# Calculated defect formation energy, maximum atomic spin moment and outward shift of the neighbours of cadmium vacancies

For 8 cadmium vacancies, the defect formation energy, maximum atomic spin moment and outward shift of the neighbours given here were obtained from PBE calculations carried out with the unnamed code.

```
crystal     crystal structure                                                                 defect  defect formation energy (eV)  max. spin moment of an atom (μB)  mean outward shift of neighbours (Å)
MgZnCdO3                 P3m1                                           Cd vacancy, cell of 23 atoms                           3.4                              0.24                                 0.104
MgCdS2                   P3m1                                           Cd vacancy, cell of 35 atoms                           4.2                              0.24                                -0.012
Cd2SnO4                  Pbam                                           Cd vacancy, cell of 27 atoms                           4.3                              0.26                                 0.152
ZnCdO2                     Cm  Cd vacancy, +3% biaxial strain in the (10-10) plane, cell of 35 atoms                           4.5                              0.28                                 0.153
MgZn3Cd2O6                 Cm                             Cd vacancy (site 1 of 2), cell of 35 atoms                           4.6                              0.30                                 0.074
ZnCd3O4                 P-43m                                           Cd vacancy, cell of 31 atoms                           4.6                              0.25                                 0.195
ScInCdO4                  R3m                                           Cd vacancy, cell of 27 atoms                           5.1                              0.44                                 0.148
In2CdO4                spinel                                           Cd vacancy, cell of 27 atoms                           5.5                              0.44                                 0.128
```

The 4 crystals that contain zinc have a mean maximum atomic spin moment of 0.27 μB, while the remaining ones average 0.34 μB. The maximum atomic spin moment and the defect formation energy tend to rise together: where the maximum atomic spin moment is larger, the defect formation energy is mostly higher too. This is not without exceptions. The Cd vacancy in ZnCdO2, whose maximum atomic spin moment of 0.28 μB is larger than that of the Cd vacancy in ZnCd3O4 (0.25 μB), has a defect formation energy of 4.5 eV, which is lower than the 4.6 eV of the Cd vacancy in ZnCd3O4.

The energies listed are for neutral defects, where atoms are exchanged with the pure elements.